Below, the table shows the volumes per atom of 12 crystals of the CsCl type that contain palladium, as we calculate them with PET-OMat-S in UPET 0.3.1. We do not calculate the mean atomic mass. We take it from the formula of each crystal.

| crystal | volume per atom (Å³) | mean atomic mass (u) |
|---|---|---|
| PdSn | 19.04 | 112.6 |
| ZrPd | 18.80 | 98.8 |
| HfPd | 18.34 | 142.5 |
| InPd | 18.09 | 110.6 |
| AuPd | 16.63 | 151.7 |
| MgPd | 16.17 | 65.4 |
| TiPd | 15.99 | 77.1 |
| PdSi | 14.28 | 67.3 |
| FePd | 14.14 | 81.1 |
| CuPd | 13.62 | 85.0 |
| LiPd | 13.41 | 56.7 |
| BePd | 11.29 | 57.7 |

At 19.04 Å³, the volume per atom of PdSn is the largest volume per atom in the table. The smallest volume per atom belongs to BePd, with 11.29 Å³. The volume per atom and the mean atomic mass mostly rise together: a larger volume per atom usually comes with a higher mean atomic mass. MgPd does not follow this trend. Its volume per atom is larger than that of CuPd (16.17 Å³ against 13.62 Å³), but its mean atomic mass is lower (65.4 u against 85.0 u).